# Films that contain tin: surface energy and ionisation energy

Calculations with GPAW at the PBE level furnish the surface energy and ionisation energy of the 14 films that contain tin collected in the following table.

```
crystal,crystal structure,film,surface energy (J/m²),ionisation energy (eV)
Si2SnC3(100),Imm2,8.1 Å,2.32,5.0
Sr2ZrSnO6(100),I4/m,11.6 Å,1.06,6.0
GeSnO4(010),P2_12_12,5.1 Å,1.05,7.4
SrSnSe2(11-20),R-3m,6.6 Å,0.59,3.6
SnSiO4(110),C222_1,15.8 Å,0.53,8.2
MgSnAs2(11-20),R3m,8.7 Å,0.46,5.1
SnP(11-20),P-3m1,4.2 Å,0.44,4.5
Na4SnS4(001),P-42_1c,10.5 Å,0.35,5.9
HfSnS4(110),Imma,5.2 Å,0.33,6.0
CdSn2Te2Se(010),P2_1/m,6.6 Å,0.28,4.8
Sn2Sb2Se5(010),Cm,8.9 Å,0.18,4.7
Rb2SnF6(10-10),P-3m1,5.4 Å,0.17,7.1
Sn3Te2Se(11-20),P-3m1,4.5 Å,0.15,4.7
CdSnTe2(11-20),R-3m,4.4 Å,0.10,4.9
```

At 2.32 J/m², the surface energy of Si2SnC3(100) is the highest in the table, whereas that of CdSnTe2(11-20), at 0.10 J/m², is the lowest. Knowing the surface energy of a crystal in this set would tell one little about its ionisation energy.